For 12 crystals of space group Cmmm, the table gives the mean nearest-neighbour distance, maximum zone-centre phonon frequency without LO shift and minimum optical phonon frequency as we calculate them with PET-OMat-S, using UPET.

| crystal | mean nearest-neighbour distance (Å) | max. phonon at Γ, no LO shift (cm⁻¹) | min. optical phonon at Γ (cm⁻¹) |
|---|---|---|---|
| ZnAg3 | 2.878 | 180.1 | 30.6 |
| TaW3 | 2.753 | 205.6 | 92.3 |
| Co2NiMo3 | 2.628 | 237.0 | 146.9 |
| Al6CoRh5 | 2.555 | 393.2 | 133.8 |
| HfGe3Sn2S9 | 2.532 | 392.1 | -215.1 |
| FeSiGe | 2.459 | 400.3 | 99.8 |
| NbMoS4 | 2.405 | 441.2 | 42.2 |
| Ti3MoN4 | 2.115 | 576.7 | -187.6 |
| Ta3VO8 | 2.017 | 757.2 | 89.5 |
| NbFeO4 | 2.013 | 768.7 | -101.7 |
| TaV4CrO12 | 1.941 | 829.5 | -25.1 |
| TiMnO4 | 1.932 | 740.4 | 74.9 |

The mean nearest-neighbour distance ranges from 1.932 Å for TiMnO4 to 2.878 Å for ZnAg3. In most cases, a higher maximum zone-centre phonon frequency without LO shift goes with a smaller mean nearest-neighbour distance. NbFeO4 and TiMnO4 go against this tendency: NbFeO4 has the higher maximum zone-centre phonon frequency without LO shift (768.7 cm⁻¹ against 740.4 cm⁻¹), yet its mean nearest-neighbour distance is larger, 2.013 Å against 1.932 Å. In the phonon table, a negative frequency marks an imaginary mode. Such a mode shows that the structure is not stable in this form.